# Elastic constant C12, transverse speed of sound, shear modulus and density for a set of crystals that contain tantalum

The table below lists the elastic constant C12, transverse speed of sound, shear modulus and density of 6 crystals that contain tantalum, all calculated at the PBE level with VASP.

```json
[
  {"crystal": "TaNb2AlW4 (P4/mmm)", "C12 (GPa)": 149.0, "transverse speed of sound (km/s)": 2.284, "shear modulus (GPa)": 72.9, "density (g/cm³)": 14.0},
  {"crystal": "TaN (wurtzite)", "C12 (GPa)": 169.8, "transverse speed of sound (km/s)": 2.391, "shear modulus (GPa)": 70.4, "density (g/cm³)": 12.3},
  {"crystal": "TaHgO3 (cubic perovskite)", "C12 (GPa)": 119.4, "transverse speed of sound (km/s)": 2.501, "shear modulus (GPa)": 67.6, "density (g/cm³)": 10.8},
  {"crystal": "SrTaO3 (cubic perovskite)", "C12 (GPa)": 88.4, "transverse speed of sound (km/s)": 3.216, "shear modulus (GPa)": 80.9, "density (g/cm³)": 7.8},
  {"crystal": "TaMnAlCo (F-43m)", "C12 (GPa)": 129.7, "transverse speed of sound (km/s)": 3.473, "shear modulus (GPa)": 123.0, "density (g/cm³)": 10.2},
  {"crystal": "TaMoN2 (P6_3/mmc)", "C12 (GPa)": 177.7, "transverse speed of sound (km/s)": 4.467, "shear modulus (GPa)": 239.6, "density (g/cm³)": 12.0}
]
```

There is a general tendency for the elastic constant C12 to be higher in those crystals whose density is higher. The tendency does not hold for TaNb2AlW4 and TaMoN2. Although the density of TaNb2AlW4 is higher (14.0 g/cm³ as against 12.0 g/cm³), its elastic constant C12 of 149.0 GPa is lower than the 177.7 GPa of TaMoN2.